**Change in volume per atom and distance to the site's neighbours for a set of point defects in crystals that contain oxygen**

The following table collects the calculated change in volume per atom and distance to the site's neighbours of 15 point defects in crystals that contain oxygen. The calculations were carried out in Quantum ESPRESSO at the LDA level.

| crystal | crystal structure | defect | change in volume (%) | mean distance to neighbours (Å) |
|---|---|---|---|---|
| Na2SO4 | Fddd | 25% V | 3.1 | 1.699 |
| InCuO2 | P6_3/mmc | 25% N | 0.6 | 1.741 |
| Re3MoO12 | Cmmm | 8.33% H | −0.1 | 1.868 |
| ReO3 | ReO3 type | 25% Ta | 2.9 | 1.935 |
| SiO2 | rutile | Sn-doped, cell of 24 atoms | 7.0 | 1.966 |
| HfTi3O8 | P2/m | 6.25% N | 0.7 | 2.021 |
| Li2NbOsO6 | R3 | Pt-doped, cell of 40 atoms | 1.8 | 2.024 |
| Li7TaO6 | R3 | 7.14% Ni | 1.1 | 2.090 |
| RuO2 | rutile | 25% Cd | 6.5 | 2.156 |
| TiO2 | Cmmm | Bi-doped, +3% biaxial strain in the (110) plane, cell of 24 atoms | 2.4 | 2.179 |
| Nb2CO | P-62m | 5.56% Hf | 0.4 | 2.192 |
| ScIn3O6 | R3 | Ca-doped, cell of 40 atoms | 1.4 | 2.267 |
| BaSrCuBrO2 | R3m | Na-doped, cell of 24 atoms | −2.7 | 2.292 |
| NaNbO3 | R3c | Cd-doped, cell of 40 atoms | −0.3 | 2.413 |
| CaO | rock salt | 12.5% Ge | 11.3 | 2.598 |

The largest distance to the site's neighbours in the table belongs to CaO with 12.5% Ge, with 2.598 Å, and the smallest to Na2SO4 with 25% V, with 1.699 Å. Within this table, the distance to the site's neighbours and the change in volume per atom show no clear relation.